## Table of films with (001) faces with work function, mean nearest-neighbour distance and surface energy

We tabulate the work function, mean nearest-neighbour distance and surface energy for 12 films with (001) faces. Every entry was calculated. The method is LDA, and the program is the unnamed code.

| crystal | crystal structure | film | work function (eV) | mean nearest-neighbour distance (Å) | surface energy (J/m²) |
|---|---|---|---|---|---|
| Ag(001) | fcc | 4.0 Å | 4.853 | 2.772 | 1.330 |
| ZnSb2(001) | Pa-3 | 16.4 Å | 4.835 | 2.662 | 0.392 |
| Al(001) | fcc | 4.0 Å | 4.596 | 2.817 | 1.162 |
| Ni3Sn2Sb2(001) | C2/m | 15.1 Å | 4.431 | 2.508 | 0.913 |
| Ti2Ag(001) | I4/mmm | 6.0 Å | 4.346 | 2.800 | 3.007 |
| YP(001) | rock salt | 11.2 Å | 4.258 | 2.743 | 0.936 |
| BaGe2Sn(001) | Cmcm | 7.8 Å | 4.083 | 2.837 | 0.689 |
| ScN(001) | rock salt | 20.3 Å | 3.865 | 2.185 | 1.504 |
| CaGe(001) | Cmcm | 7.9 Å | 3.746 | 2.778 | 0.948 |
| LiAg2(001) | P2/m | 13.5 Å | 3.591 | 2.730 | 0.951 |
| Al3Ru2(001) | I4/mmm | 21.4 Å | 3.434 | 2.504 | 1.448 |
| Ba2IrO4(001) | I4/mmm | 19.6 Å | 2.258 | 2.177 | 0.562 |

The mean nearest-neighbour distance does not follow the surface energy in any clear way here. The surface energy ranges from 0.392 J/m² to 3.007 J/m². The low end is ZnSb2(001). The high end is Ti2Ag(001).